For this exercise, the minimum direct gap and transverse speed of sound of 17 crystals that contain gallium were calculated with PBEsol, using the unnamed code, and collected in the table below. The mean atomic mass in the table was not a result of the calculations but followed directly from the formula.

\begin{tabular}{lrrrr}
\hline
crystal & structure & mean atomic mass (u) & minimum direct gap (eV) & transverse speed of sound (km/s) \\
\hline
GaAuSiSe4 & I-4 & 87 & 1.073 & 1.799 \\
AlGa2P3 & I-4m2 & 43 & 1.671 & 3.766 \\
NbGaCl6 & R-3 & 47 & 0.978 & 1.487 \\
AlGaSbP & Pmm2 & 62 & 0.341 & 2.955 \\
YGa2InO6 & P-3m1 & 44 & 2.218 & 3.489 \\
Ga2Cu2Te3S & C2 & 85 & 0.406 & 2.226 \\
Ba2TaGaO6 & Fm-3m & 62 & 3.989 & 3.381 \\
Al2GaInSb4 & P-4m2 & 91 & 0.465 & 2.331 \\
GaN & wurtzite & 42 & 1.875 & 4.187 \\
GaInF6 & R-3 & 37 & 4.527 & 2.549 \\
AlGaAg2S4 & I-4 & 55 & 1.372 & 2.211 \\
GaIn3Cd2O8 & R-3m & 55 & 1.040 & 2.650 \\
TaGaO4 & P2/c & 52 & 3.676 & 3.295 \\
Ga2InN3 & Imm2 & 49 & 0.686 & 3.587 \\
LaAl2GaO6 & R3 & 36 & 4.018 & 3.969 \\
Ga2CdS4 & I-4 & 54 & 2.159 & 2.361 \\
NaGa2AgTe4 & I-4 & 98 & 0.716 & 1.258 \\
\hline
\end{tabular}

The transverse speed of sound was highest for GaN and lowest for NaGa2AgTe4, with values of 4.187 km/s and 1.258 km/s. As a rule, though not without exceptions, the crystals with the higher mean atomic mass were those with the lower transverse speed of sound. Comparing AlGaSbP with NbGaCl6 gave a counterexample. The mean atomic mass of AlGaSbP, 62 u, was higher than that of NbGaCl6, 47 u, whereas its transverse speed of sound, 2.955 km/s, was higher than the 1.487 km/s found for NbGaCl6. Likewise, Ga2InN3 did not follow the pattern. Its mean atomic mass was 49 u, higher than the 37 u of GaInF6, while its transverse speed of sound was 3.587 km/s and thus higher than the 2.549 km/s found for GaInF6.